### Density of states near the Fermi level, Fermi velocity and mean nearest-neighbour distance of crystals that contain indium

This table holds 8 crystals that contain indium. Each row gives the density of states near the Fermi level, Fermi velocity and mean nearest-neighbour distance, calculated with PBEsol in VASP.

```
crystal    structure  DOS within 0.2 eV of the Fermi level (states/eV per atom)  mean Fermi velocity (×10⁵ m/s)  mean nearest-neighbour distance (Å)
InMo3          Fm-3m                                                      0.809                             3.8                                 2.77
InNi2Cu        F-43m                                                      0.583                             5.7                                 2.56
In3Ni     Cu3Au type                                                      0.490                             8.6                                 3.02
AlInAs2        P-6m2                                                      0.483                             4.7                                 2.58
InAgAu           R3m                                                      0.321                             9.8                                 2.86
InAu3     Cu3Au type                                                      0.314                            11.6                                 2.94
GaInTeSe        P3m1                                                      0.311                             6.4                                 2.75
In2Ag      CdI2 type                                                      0.311                            10.8                                 2.87
```

The Fermi velocity and the mean nearest-neighbour distance tend to rise together. A higher Fermi velocity usually goes with a larger mean nearest-neighbour distance. An exception is InNi2Cu against InMo3: InNi2Cu has the higher Fermi velocity of the two (5.7 ×10⁵ m/s against 3.8 ×10⁵ m/s), yet its mean nearest-neighbour distance of 2.56 Å is smaller than that of InMo3 (2.77 Å).